**Volume per atom and density in a set of crystals of two elements**

The table below lists the volume per atom and density of 14 crystals of two elements, as calculated with MACE-MPA-0 in MACE. Unlike the other columns, the mean atomic mass is determined by the formula alone and was not calculated.

| crystal | structure | volume per atom (Å³) | density (g/cm³) | mean atomic mass (u) |
|---|---|---|---|---|
| AlB2 | P6/mmm | 8.397 | 3.20 | 16 |
| Si3N4 | Fd-3m | 8.516 | 3.91 | 20 |
| Al5Mo | R-3c | 15.153 | 4.22 | 38 |
| NbP | WC type | 15.496 | 6.64 | 62 |
| AlMo | WC type | 15.534 | 6.57 | 61 |
| TiAl | P4/mmm | 16.148 | 3.85 | 37 |
| Ta5P6 | P6_3/mcm | 16.214 | 10.15 | 99 |
| Ta3Mo2 | Fmmm | 17.202 | 14.19 | 147 |
| SiSn | CsCl type | 21.393 | 5.70 | 73 |
| Si5Ge7 | Cm | 22.134 | 4.06 | 54 |
| Ag2Bi | P6/mmm | 23.168 | 10.15 | 142 |
| KPb3 | Cu3Au type | 32.525 | 8.43 | 165 |
| RbNa2 | P-3m1 | 52.955 | 1.37 | 44 |
| Cs3Sr | Cu3Au type | 96.036 | 2.10 | 122 |

As a rule, those crystals whose volume per atom is larger also have a mean atomic mass that is higher. Not every pair follows the trend. RbNa2, whose volume per atom is larger than that of Ta5P6 (52.955 Å³ versus 16.214 Å³), has a mean atomic mass of 44 u, which is lower than the 99 u found for Ta5P6. Although the volume per atom of TiAl (16.148 Å³) is close to that of Ta5P6 (16.214 Å³), the two differ markedly in mean atomic mass, with 37 u and 99 u.